## Table of crystals of space group R-3m with computed density and volume per atom

Here we have 12 crystals of space group R-3m. Their density and volume per atom were computed with PET-OMat-S, using UPET. The mean atomic mass simply comes from the formula and is not an output of the calculations.

| crystal | mean atomic mass (u) | density (g/cm³) | volume per atom (Å³) |
|---|---|---|---|
| NaYbSe2 | 88.5 | 5.82 | 25.23 |
| AlCu | 45.3 | 5.52 | 13.61 |
| CuPt | 129.3 | 15.43 | 13.92 |
| NbAgN2 | 57.2 | 7.42 | 12.80 |
| La2AlRu3 | 101.3 | 8.74 | 19.26 |
| FeNi6Pt | 75.4 | 10.80 | 11.59 |
| GaInAs2 | 83.6 | 6.43 | 21.58 |
| PrCuO2 | 59.1 | 5.50 | 17.84 |
| In2Co3S2 | 67.2 | 7.03 | 15.88 |
| Ba2TeS | 108.6 | 4.65 | 38.74 |
| Ba2PBr | 96.4 | 4.17 | 38.42 |
| CrCuSe2 | 68.4 | 6.39 | 17.76 |

The density runs from 4.17 g/cm³ for Ba2PBr up to 15.43 g/cm³ for CuPt. If you compare crystals two at a time, the one with the higher density mostly has the smaller volume per atom. Look at La2AlRu3 and AlCu to see that the rule is not strict: La2AlRu3 has a higher density (8.74 g/cm³ against 5.52 g/cm³), but a larger volume per atom (19.26 Å³ against 13.61 Å³). Why is La2AlRu3 denser than AlCu when its volume per atom is larger? Its atoms are heavier on average (101.3 u against 45.3 u), and that explains it.